# Table of calculated formation energy and mean nearest-neighbour distance: crystals that contain silicon

Using GPAW 26.7.0 with r2SCAN, we calculated the formation energy and mean nearest-neighbour distance of 8 crystals that contain silicon. The table summarizes the values.

| crystal | structure | formation energy (eV/atom) | mean nearest-neighbour distance (Å) |
|---|---|---|---|
| Pd2Pt2SiGe3 | I4mm | -0.396 | 2.495 |
| Cu2HgSiO4 | Pmn2_1 | -1.286 | 1.809 |
| Si5Sn3 | R3 | 0.327 | 2.478 |
| Si2GeSnO8 | P1 | -2.246 | 1.692 |
| SiSn | NiAs type | 0.493 | 2.827 |
| HfCoNiSi2 | Cccm | -0.720 | 2.358 |
| Si2GeSn | P3m1 | 0.132 | 2.472 |
| Ta3SiC4 | P-43m | 0.001 | 1.985 |

The mean nearest-neighbour distance and the formation energy mostly move in the same direction. A crystal with a larger mean nearest-neighbour distance usually also has a higher formation energy. One exception: Pd2Pt2SiGe3 has a larger mean nearest-neighbour distance than Si2GeSn (2.495 Å against 2.472 Å), while the formation energy of Pd2Pt2SiGe3 is lower (-0.396 eV/atom against 0.132 eV/atom). The mean nearest-neighbour distance ranges from 1.692 Å for Si2GeSnO8 to 2.827 Å for SiSn. It should be kept in mind that some of these crystals exist only on paper. Calculations like these cannot show whether they can be made.